Computed effective hole mass, effective electron mass and density for crystals that contain titanium

The table below gives effective hole mass, effective electron mass and density for 7 crystals that contain titanium. All values were obtained from optB88-vdW calculations carried out in SIESTA.

| crystal | structure | hole mass (mₑ) | electron mass (mₑ) | density (g/cm³) |
|---|---|---|---|---|
| Ba3Ti2SnO9 | P4/mmm | 1.32 | 0.48 | 6.27 |
| ScTi2AuO6 | I-42m | 1.15 | 0.53 | 6.50 |
| Ba2ZrTiO6 | Fm-3m | 1.22 | 0.61 | 6.07 |
| Ba2HfTiO6 | Fm-3m | 1.20 | 0.65 | 7.16 |
| HfTiO4 | Pmmn | 1.18 | 0.96 | 7.56 |
| Zr2TiSiO8 | C2/m | 2.00 | 1.03 | 4.78 |
| TiSi3O8 | P2/m | 1.63 | 1.12 | 4.14 |

Crystals with a higher density tend to have a smaller effective hole mass, although the trend is not strict. An example that departs from the trend is Ba3Ti2SnO9. Its density of 6.27 g/cm³ lies above the 6.07 g/cm³ of Ba2ZrTiO6, yet its effective hole mass is larger: 1.32 mₑ against 1.22 mₑ. The values of the density span a range between TiSi3O8, at 4.14 g/cm³, and HfTiO4, at 7.56 g/cm³.